Below are 9 nitrogen-doped crystals with their distance to the site's neighbours and change in volume per atom. The values come from calculations with MACE-MPA-0, run in MACE 0.3.16.

```
crystal    crystal structure                     defect  mean distance to neighbours (Å)  change in volume (%)
SrS                rock salt  N-doped, cell of 54 atoms                           2.7741                −0.745
Ga5InP6                   Cm  N-doped, cell of 24 atoms                           2.1259                −4.285
Ti4Al2BC               P-3m1  N-doped, cell of 32 atoms                           2.0965                −0.625
Mg4ZnO5                 Immm  N-doped, cell of 50 atoms                           2.0782                 0.151
Sr2HfTiO6               I4/m  N-doped, cell of 40 atoms                           1.9906                 0.456
Mn3Cd2O8              P6_3mc  N-doped, cell of 26 atoms                           1.9400                 0.762
AlGaO3                    R3  N-doped, cell of 40 atoms                           1.9375                 0.410
GeO2                  P3_121  N-doped, cell of 27 atoms                           1.7674                 2.089
La2Si2O7              P2_1/m  N-doped, cell of 44 atoms                           1.6711                 0.056
```

Most pairs of crystals follow one pattern. The one with the larger distance to the site's neighbours has the smaller change in volume per atom. N-doped Sr2HfTiO6 and N-doped La2Si2O7 go against this. The distance to the site's neighbours of N-doped Sr2HfTiO6 is larger, 1.9906 Å against 1.6711 Å. Yet its change in volume per atom is larger, 0.456 % against 0.056 %. N-doped Ga5InP6 and N-doped Ti4Al2BC have nearly the same distance to the site's neighbours, 2.1259 Å and 2.0965 Å. Their change in volume per atom differs clearly, −4.285 % against −0.625 %.